The table lists the density, product of resistivity and mean free path and basal-plane Drude plasma energy of 12 crystals of space group I4_1/amd, calculated with r2SCAN in the unnamed plane-wave code.

\begin{tabular}{lrrr}
\hline
crystal & density (g/cm³) & resistivity × mean free path (×10⁻¹⁶ Ω m²) & basal-plane Drude plasma energy (eV) \\
\hline
SrSi2 & 3.494 & 25.61 & 3.9 \\
CaSi2 & 2.605 & 22.48 & 4.5 \\
LaGe2 & 6.525 & 18.54 & 3.9 \\
AgPt & 15.570 & 14.91 & 4.2 \\
AlPt & 12.732 & 14.34 & 6.7 \\
CuPt & 15.790 & 13.30 & 4.3 \\
NbAl & 5.926 & 12.96 & 3.8 \\
AlAg & 6.792 & 8.64 & 8.3 \\
Sn & 7.152 & 8.61 & 9.3 \\
NbB2 & 6.882 & 6.32 & 8.4 \\
Al & 2.388 & 4.91 & 12.4 \\
PtRh & 17.047 & 4.01 & 8.4 \\
\hline
\end{tabular}

Most crystals with a larger product of resistivity and mean free path show a lower basal-plane Drude plasma energy, although the pattern is not strict. Against this tendency, CaSi2 combines a larger product of resistivity and mean free path than NbAl (22.48 ×10⁻¹⁶ Ω m² against 12.96 ×10⁻¹⁶ Ω m²) with a basal-plane Drude plasma energy that is higher (4.5 eV against 3.8 eV). The basal-plane Drude plasma energy ranges from 3.8 eV for NbAl to 12.4 eV for Al.